For 11 crystals that contain oxygen, band gap, density and volume per atom were computed at the PBE level using GPAW and are summarized in the table. Unlike the other columns, the mean atomic mass follows from the chemical formula rather than from calculation. These calculations do not establish whether all of these crystals can be synthesised. Some are known only as computed structures.

```
crystal	structure	band gap (eV)	mean atomic mass (u)	density (g/cm³)	volume per atom (Å³)
Zn4Te3O	P-43m	0.0	82.5	5.67	24.2
HfCdO3	R3c	2.4	67.8	8.58	13.1
TaFeGePbO6	F-43m	0.2	61.3	7.93	12.8
HfTiWMoO8	Pmmm	0.0	52.8	7.47	11.7
ZnCdO2	P-4m2	0.0	52.4	6.05	14.4
CrReW2O12	I4/mmm	0.0	49.9	6.18	13.4
Sr2MgIrO6	Fm-3m	0.0	48.8	6.46	12.5
HfTi3S2O6	C2/m	0.3	40.2	5.10	13.1
MgTi2CoO6	R3	0.5	27.5	4.36	10.5
MgV4O8	F-43m	0.0	27.4	4.15	11.0
Li4NbO4	I4/m	0.0	20.5	3.08	11.1
```

Zn4Te3O has the largest volume per atom in the table (24.2 Å³), and MgTi2CoO6 has the smallest volume per atom (10.5 Å³). The data show a general trend of volume per atom rising with mean atomic mass. For HfTiWMoO8 and HfTi3S2O6 the trend does not hold: HfTiWMoO8 has the higher mean atomic mass (52.8 u, 40.2 u for HfTi3S2O6), and its volume per atom of 11.7 Å³ is smaller than the 13.1 Å³ of HfTi3S2O6.